Values of shear modulus and transverse speed of sound for a set of crystals that contain zinc

We look at 16 crystals that contain zinc in this table. The columns hold the shear modulus and transverse speed of sound. Every value was calculated with Quantum ESPRESSO using LDA.

| crystal | structure | shear modulus (GPa) | transverse speed of sound (km/s) |
|---|---|---|---|
| Mg3ZnO4 | Pm-3m | 120 | 5.103 |
| Mg3ZnO4 | P4/mmm | 119 | 5.081 |
| Mg3ZnO4 | R-3m | 112 | 4.931 |
| ZnS | zinc blende | 37 | 2.913 |
| Sc2ZnCd | Heusler | 41 | 2.629 |
| YZn | CsCl type | 35 | 2.406 |
| Zn4TeO7 | F-43m | 31 | 2.399 |
| Zn4WO7 | F-43m | 35 | 2.388 |
| Zn4TeSe2S | Amm2 | 30 | 2.365 |
| Zn4TeSe3 | P-43m | 29 | 2.270 |
| Zn2TeSe | P3m1 | 27 | 2.167 |
| ZnTe | zinc blende | 26 | 2.095 |
| ZnTe | wurtzite | 26 | 2.073 |
| LaZn | CsCl type | 27 | 1.974 |
| Ba3Zn2Cd | P-3m1 | 17 | 1.722 |
| ZnCd2HgTe4 | P-4m2 | 17 | 1.599 |

For Mg3ZnO4 (Pm-3m) the transverse speed of sound is 5.103 km/s. No crystal in the table goes above that. For ZnCd2HgTe4 it is 1.599 km/s, and none goes below. A rough rule holds in this set. A higher shear modulus tends to come with a higher transverse speed of sound. Treat it as a tendency only. The trend does not hold for every pair. Compare LaZn with ZnTe (zinc blende). The shear modulus of LaZn is 27 GPa, that of ZnTe (zinc blende) is 26 GPa. But the transverse speed of sound of LaZn is lower, at 1.974 km/s against 2.095 km/s. Compare two groups. Group one: the 3 crystals that contain magnesium, with a mean transverse speed of sound of 5.038 km/s. Group two: the rest, with 2.231 km/s.